Crystals of space group Fm-3m: lattice parameter a, effective electron mass and minimum optical phonon frequency

Below you'll find the lattice parameter a, effective electron mass and minimum optical phonon frequency of 9 crystals of space group Fm-3m. Everything was calculated in SIESTA at the PBE level.

```
crystal     a (Å)  electron mass (mₑ)  min. optical phonon at Γ (cm⁻¹)
LiScAg2Cl6   9.83               0.374                             -115
Cs2NaBiF6    9.25               3.024                              -41
BaSrHf2O6    8.36               0.473                             -115
ZrGe2SnO6    8.22               0.305                             -260
Mg2ZrSnO6    8.17               0.255                             -299
K2NbSbO6     8.08               0.321                              130
Ba2TaAlO6    8.04               0.887                              138
ZrTiGe2O6    8.01               0.281                             -254
SrTi2SnO6    7.88               0.605                             -158
```

Roughly speaking, crystals with a larger effective electron mass tend to have a higher minimum optical phonon frequency too. SrTi2SnO6 and K2NbSbO6 don't follow the trend. The effective electron mass of SrTi2SnO6 is 0.605 mₑ, that of K2NbSbO6 0.321 mₑ, yet SrTi2SnO6 has the lower minimum optical phonon frequency: -158 cm⁻¹ against 130 cm⁻¹. The largest effective electron mass in the table belongs to Cs2NaBiF6, at 3.024 mₑ, and the smallest to Mg2ZrSnO6, at 0.255 mₑ.

So the negative numbers in the table aren't real negative frequencies. They mark imaginary ones, which means this form of the structure isn't stable.